For 14 crystals that contain tin, the elastic constant C33, shear modulus and Poisson's ratio were calculated with PET-OMat-S in UPET 0.3.1 and are given in the table.

\begin{tabular}{lrrr}
\hline
crystal & C33 (GPa) & shear modulus (GPa) & Poisson's ratio \\
\hline
Co3Au3Sn2 (P-6m2) & 177.3 & 18.9 & 0.4189 \\
BaCuSn3 (I4mm) & 68.0 & 16.5 & 0.3420 \\
AuPd2Sn (P4/mmm) & 157.8 & 29.4 & 0.3978 \\
Th5Sn3 (P6\_3/mcm) & 123.4 & 31.6 & 0.3023 \\
SnO2 (R32) & 80.3 & 8.9 & 0.3385 \\
GeSnTeS (P4/mmm) & 143.9 & 24.7 & 0.3048 \\
SnC3 (P-4m2) & 385.3 & 98.6 & 0.2880 \\
Rh4SnAs (R-3m) & 210.2 & 40.4 & 0.3867 \\
SnPb2SeS2 (I4/mmm) & 119.1 & 23.2 & 0.2945 \\
CaSn2Pb (P4/mmm) & 64.7 & 19.0 & 0.3033 \\
CoAuSn2 (P3m1) & 160.8 & 31.6 & 0.3425 \\
In4Au3Sn2 (P3m1) & 65.6 & 15.7 & 0.3379 \\
InCu9Sn2 (P-6m2) & 133.7 & 14.5 & 0.4198 \\
Ge2SnN4 (R3m) & 394.2 & 122.0 & 0.2303 \\
\hline
\end{tabular}

Where the shear modulus is higher, the elastic constant C33 is usually higher too. An exception is Th5Sn3: its shear modulus is higher than that of Co3Au3Sn2 (31.6 GPa against 18.9 GPa), yet its elastic constant C33 is lower (123.4 GPa against 177.3 GPa). CaSn2Pb is also an exception. Although a higher shear modulus is recorded for CaSn2Pb than for InCu9Sn2 (19.0 GPa vs. 14.5 GPa), a lower elastic constant C33 is obtained for it (64.7 GPa vs. 133.7 GPa). The highest elastic constant C33 in the table is found for Ge2SnN4 (394.2 GPa), the lowest for CaSn2Pb (64.7 GPa).